Crystals of three elements: linear thermal expansion coefficient at 300 K, entropy at 298 K, elastic constant C13 and volume per atom

For 10 crystals of three elements the calculated linear thermal expansion coefficient at 300 K, entropy at 298 K, elastic constant C13 and volume per atom are given below. The calculations used PET-OMAD-S and were run in UPET 0.3.1.

\begin{tabular}{lrrrr}
\hline
crystal & linear thermal expansion at 300 K (×10⁻⁶/K) & entropy at 298 K (J/(K·mol of atoms)) & C13 (GPa) & volume per atom (Å³) \\
\hline
Ga3SbP2 (I-4m2) & 4 & 31.12 & 49 & 22.6 \\
Cd2SeS (P3m1) & 5 & 40.08 & 40 & 26.4 \\
ZnCd2S3 (P3m1) & 5 & 34.45 & 45 & 22.8 \\
Cd2TeS (R3m) & 7 & 42.44 & 32 & 29.2 \\
HfGeSe (P4/nmm) & 10 & 34.36 & 70 & 18.3 \\
BiVO4 (I4\_1/a) & 12 & 23.07 & 93 & 12.6 \\
Al2CuRh (P4/mmm) & 15 & 28.54 & 136 & 13.0 \\
Sr2NCl (R-3m) & 18 & 32.87 & 30 & 22.3 \\
Ba2PI (R-3m) & 19 & 48.03 & 18 & 39.0 \\
KZnSb (P4/nmm) & 31 & 44.18 & 16 & 27.9 \\
\hline
\end{tabular}

Broadly, a higher elastic constant C13 comes with a lower entropy at 298 K in this table, although the pattern is not strict. For Cd2SeS and Sr2NCl the order is different: Cd2SeS has the higher elastic constant C13 (40 GPa versus 30 GPa), while its entropy at 298 K (40.08 J/(K·mol of atoms)) is higher than that of Sr2NCl (32.87 J/(K·mol of atoms)). Al2CuRh has the highest elastic constant C13 here, at 136 GPa, and KZnSb the lowest, at 16 GPa.